Calculations with PBEsol in Quantum ESPRESSO gave the band gaps of the 8 crystals of space group R-3c shown below. The geometries come from an earlier relaxation with PBE. Mean atomic mass is determined by the formula and was not calculated.

```
crystal	band gap (eV)	mean atomic mass (u)
GaF3	4.539	31.68
InBO3	2.532	34.73
Ga2O3	2.310	37.49
Mg4PdO6	1.934	27.24
Ca4PdO6	1.757	32.98
Sr4PdO6	1.544	50.26
Ba4PdO6	1.215	68.34
In2O3	0.862	55.53
```

- At the two ends of the range in band gap stand GaF3, with 4.539 eV, and In2O3, with 0.862 eV.
- A higher mean atomic mass generally goes with a smaller band gap.
- The trend does not hold for InBO3 against Mg4PdO6. Although InBO3 has a higher mean atomic mass, 34.73 u compared with 27.24 u, its band gap of 2.532 eV is larger than the 1.934 eV of Mg4PdO6.
- Replacing one element by the next member of its group lowers the band gap at each step: Mg4PdO6 1.934 eV, Ca4PdO6 1.757 eV, Sr4PdO6 1.544 eV, Ba4PdO6 1.215 eV.